What follows is a table of mean nearest-neighbour distance, work function and surface energy for 9 films that contain tin, computed with LDA in CP2K.

| crystal | crystal structure | film | mean nearest-neighbour distance (Å) | work function (eV) | surface energy (J/m²) |
|---|---|---|---|---|---|
| Sn2TeSe(100) | C2/m | 21.3 Å | 2.92 | 4.205 | 0.43 |
| ZrNiSn(110) | half-Heusler | 8.6 Å | 2.49 | 4.231 | 2.24 |
| Ni3Sn2Bi2(001) | C2/m | 5.2 Å | 2.51 | 4.318 | 0.77 |
| SnPb4Se5(010) | R-3m | 6.4 Å | 2.77 | 4.338 | 0.63 |
| Si2Sn(110) | I4_1/amd | 5.2 Å | 2.42 | 4.410 | 1.15 |
| NiSn(001) | Pnma | 8.7 Å | 2.49 | 4.466 | 1.33 |
| CoSn(10-10) | P6/mmm | 10.5 Å | 2.52 | 4.517 | 1.75 |
| Ni3Sn2Sb2(001) | C2/m | 15.3 Å | 2.53 | 4.596 | 0.95 |
| Ni3Sn(0001) | P6_3/mmc | 8.4 Å | 2.47 | 4.965 | 1.84 |

The mean nearest-neighbour distance ranges from 2.42 Å for Si2Sn(110) up to 2.92 Å for Sn2TeSe(100). There is a tendency for a higher surface energy to go with a smaller mean nearest-neighbour distance. It is a tendency, not a strict rule. An example that does not fit is ZrNiSn(110), whose surface energy of 2.24 J/m² is higher than the 1.15 J/m² of Si2Sn(110), while its mean nearest-neighbour distance, at 2.49 Å, is larger than the 2.42 Å of Si2Sn(110).